The table lists the mean nearest-neighbour distance and density of 20 crystals of space group P6_3mc, all calculated with r2SCAN+D3(BJ) in VASP 6.6.1.

| crystal | mean nearest-neighbour distance (Å) | density (g/cm³) |
|---|---|---|
| GaTlTeSe | 2.64 | 6.6 |
| PbI2 | 3.24 | 5.9 |
| SnO2 | 2.09 | 6.5 |
| MoN | 2.14 | 9.1 |
| TiSeS | 2.46 | 4.3 |
| SnSeS | 2.63 | 5.2 |
| ReTeSe | 2.57 | 9.3 |
| GeSiC2 | 1.90 | 4.7 |
| Al2TeSe | 2.54 | 3.9 |
| TaSe2 | 2.59 | 8.5 |
| NaGaTeSe | 2.74 | 4.4 |
| Ga2SeS | 2.39 | 4.5 |
| MgIn2S4 | 2.47 | 3.9 |
| AlSe | 2.44 | 3.5 |
| GePBr | 2.52 | 4.4 |
| PtS2 | 2.38 | 7.5 |
| NbBiC2 | 2.12 | 7.1 |
| NiO2 | 1.86 | 5.2 |
| SnS2 | 2.57 | 4.4 |
| NbSi2Bi | 2.54 | 5.6 |

In this table, the density and the mean nearest-neighbour distance show no clear relation.